What we had here were 10 crystals of space group P3m1, and for each of them we calculated the volume per atom, elastic constant C13 and Debye temperature with PBE, using GPAW.

```
crystal     volume per atom (Å³)  C13 (GPa)  elastic Debye temperature (K)
Zn2HgTeSe2                  27.7         29                         197.43
MgZn2CdO4                   13.3         80                         374.74
In3AsP2                     27.3         28                         267.09
Al3SbAsP                    24.7         32                         371.02
AlIn3N4                     14.6         86                         431.72
GeSn                        30.0         25                         230.81
ScGaN2                      13.3        112                         510.27
Mg3ZnO4                     12.3         75                         532.14
K2Pb2SbP                    35.8         13                         150.34
Cd2SeS                      27.7         34                         197.58
```

There was a rough trend the other way round: a larger volume per atom tended to come with a lower Debye temperature. GeSn and Zn2HgTeSe2 were among the cases that broke the trend. With 30.0 Å³, GeSn had a volume per atom that was larger than the 27.7 Å³ of Zn2HgTeSe2, and still its Debye temperature of 230.81 K was higher than the 197.43 K of Zn2HgTeSe2. For volume per atom, the range ran from 12.3 Å³ for Mg3ZnO4 up to 35.8 Å³ for K2Pb2SbP. Calculations of this sort did not show which of these crystals can be made, and some of them have only ever existed on paper.